**Aluminium interstitials in crystals that contain arsenic: calculated defect formation energy, maximum shift of a host atom and maximum gap near the Fermi level**

All values of defect formation energy, maximum shift of a host atom and maximum gap near the Fermi level in the table refer to 6 aluminium interstitials in crystals that contain arsenic and were computed with GPAW at the PBEsol level.

```
crystal,crystal structure,defect,defect formation energy (eV),max. shift of a host atom (Å),max. gap near the Fermi level (eV)
AlAs,Imm2,"Al interstitial, −1.6% biaxial strain in the (110) plane, cell of 33 atoms",3.526,0.186,0.71
Al3AsP2,C222,"Al interstitial, cell of 25 atoms",3.159,0.234,0.46
Al2GaAs3,Imm2,"Al interstitial, cell of 31 atoms",3.040,0.330,0.39
Al4GaAs5,Imm2,"Al interstitial, cell of 31 atoms",3.056,0.374,0.51
AlGaSbAs,R3m,"Al interstitial, cell of 29 atoms",1.972,2.443,0.49
GaAlAs2,P3m1,"Al interstitial, −0.8% biaxial strain in the (0001) plane, cell of 37 atoms",1.942,2.521,0.82
```

The highest defect formation energy in the table is found for the Al interstitial in AlAs, at 3.526 eV, and the lowest for the Al interstitial in GaAlAs2, at 1.942 eV. Across the table, the defect formation energy generally runs opposite to the maximum shift of a host atom: where the maximum shift of a host atom is larger, the defect formation energy is usually lower. For the Al interstitial in Al4GaAs5 and the Al interstitial in Al2GaAs3 the tendency does not hold. With 0.374 Å, the maximum shift of a host atom of the Al interstitial in Al4GaAs5 is larger than the 0.330 Å of the Al interstitial in Al2GaAs3, yet its defect formation energy, 3.056 eV, is higher than 3.040 eV. All defects are neutral, and their energies refer to atoms exchanged with the pure elements.